Calculated outward shift of the neighbours and maximum shift of a host atom of point defects in crystals that contain rhodium

Listed: outward shift of the neighbours and maximum shift of a host atom of 17 point defects in crystals that contain rhodium. All values were calculated with r2SCAN in the unnamed plane-wave code.

```
crystal      crystal structure                                                       defect  mean outward shift of neighbours (Å)  max. shift of a host atom (Å)
Al6CoRh2Ru3               Cmmm                   Ru vacancy (site 2 of 2), cell of 35 atoms                                −0.033                           0.04
ZnRh2O4                 spinel                                 Rh vacancy, cell of 55 atoms                                 0.166                           0.18
Rh                    P6_3/mmc                   Rh vacancy (site 2 of 2), cell of 35 atoms                                −0.035                           0.05
RhRu11                    Amm2                   Ru vacancy (site 7 of 8), cell of 35 atoms                                −0.003                           0.04
Na2LiRh3O6                C2/m                                 Na vacancy, cell of 35 atoms                                 0.025                           0.44
RhRu3                    P-6m2          Rh-on-Ru antisite (next to 12 Ru), cell of 36 atoms                                 0.010                           0.01
Al3Rh2Ru                P4/mmm           Ru-on-Al antisite (14-fold site), cell of 24 atoms                                 0.011                           0.08
Cu6RhIr                  P-6m2            Ir-on-Cu antisite (site 1 of 2), cell of 24 atoms                                 0.021                           0.05
NiRhAs                  P4/nmm                                 Rh vacancy, cell of 23 atoms                                −0.014                           0.13
Al4RhRu3                 Im-3m                                 Al vacancy, cell of 31 atoms                                −0.051                           0.08
ThRh3               Cu3Au type                          Th-on-Rh antisite, cell of 32 atoms                                 0.068                           0.22
YRh                  CsCl type                           Rh-on-Y antisite, cell of 32 atoms                                 0.033                           0.21
PtRh                      R-3m                                 Pt vacancy, cell of 31 atoms                                −0.059                           0.09
ThGaRh                   P-62m  Th-on-Rh antisite (next to 6 Ga and 3 Th), cell of 27 atoms                                 0.213                           0.33
CuRh2Se4                spinel                                 Se vacancy, cell of 27 atoms                                 0.172                           0.49
Pd2Rh                CdI2 type                                 Pd vacancy, cell of 26 atoms                                −0.052                           0.08
ScRh                 CsCl type                          Rh-on-Sc antisite, cell of 32 atoms                                 0.048                           0.14
```

The Se vacancy in CuRh2Se4 has the largest maximum shift of a host atom (0.49 Å) and the Rh-on-Ru antisite in RhRu3 the smallest maximum shift of a host atom (0.01 Å). As a rule, the outward shift of the neighbours rises with the maximum shift of a host atom in this table.

Against the tendency, the outward shift of the neighbours of the Pt vacancy in PtRh is smaller than that of the Rh-on-Ru antisite in RhRu3 (−0.059 Å against 0.010 Å), although the Pt vacancy in PtRh has the larger maximum shift of a host atom (0.09 Å against 0.01 Å). A further exception is found for the Pd vacancy in Pd2Rh and the Ru vacancy in RhRu11: the Pd vacancy in Pd2Rh has the larger maximum shift of a host atom (0.08 Å against 0.04 Å), yet its outward shift of the neighbours is smaller than that of the Ru vacancy in RhRu11 (−0.052 Å against −0.003 Å). The 5 crystals that contain ruthenium have a mean maximum shift of a host atom of 0.05 Å, the others one of 0.20 Å.